Listed below are the surface energy and work function of 10 films with (100) faces, as calculated with PBE in CP2K.

| crystal | crystal structure | film | surface energy (J/m²) | work function (eV) |
|---|---|---|---|---|
| W2Mo(100) | Cmmm | 9.0 Å | 3.2 | 4.74 |
| Ti2Ni2SiGe(100) | Pmn2_1 | 7.4 Å | 2.3 | 4.24 |
| CoMo2S4(100) | C2/m | 11.3 Å | 2.3 | 3.73 |
| TiNbSi2(100) | Immm | 3.6 Å | 2.0 | 3.60 |
| NbAs(100) | I4_1md | 3.5 Å | 1.7 | 4.87 |
| Pt2Si(100) | I4/mmm | 11.9 Å | 1.6 | 5.28 |
| TaGa3(100) | I4/mmm | 5.8 Å | 1.5 | 4.42 |
| MoP2(100) | C2/m | 3.7 Å | 1.4 | 4.66 |
| TaInS2O2(100) | Cmmm | 10.1 Å | 1.0 | 6.97 |
| SnPb4S5(100) | I4/mmm | 6.3 Å | 0.5 | 3.94 |

The largest work function in the table belongs to TaInS2O2(100), at 6.97 eV, and the smallest to TiNbSi2(100), at 3.60 eV. Between surface energy and work function there is no evident trend across the listed crystals.